Calculated formation energy and volume per atom for crystals of space group R-3m

For 8 crystals of space group R-3m, the formation energy and volume per atom were obtained from HSE06 calculations carried out in the unnamed plane-wave code, and the results are compiled below.

| crystal | formation energy (eV/atom) | volume per atom (Å³) |
|---|---|---|
| TaNb | 0.06 | 18.4 |
| AlFeAu2O4 | −1.48 | 11.8 |
| Nb2CrMo3 | 0.26 | 16.1 |
| MgPd4O8 | −0.53 | 12.4 |
| Nb2V3Mo | −0.15 | 15.4 |
| Y3N2 | −1.42 | 18.4 |
| CdHgC2N4 | 0.32 | 13.7 |
| W3N2 | 0.16 | 11.2 |

The mean volume per atom is 16.6 Å³ for the 3 members that contain niobium and 13.5 Å³ for the remainder of the set. The volumes per atom are not ordered in any evident manner by the formation energies.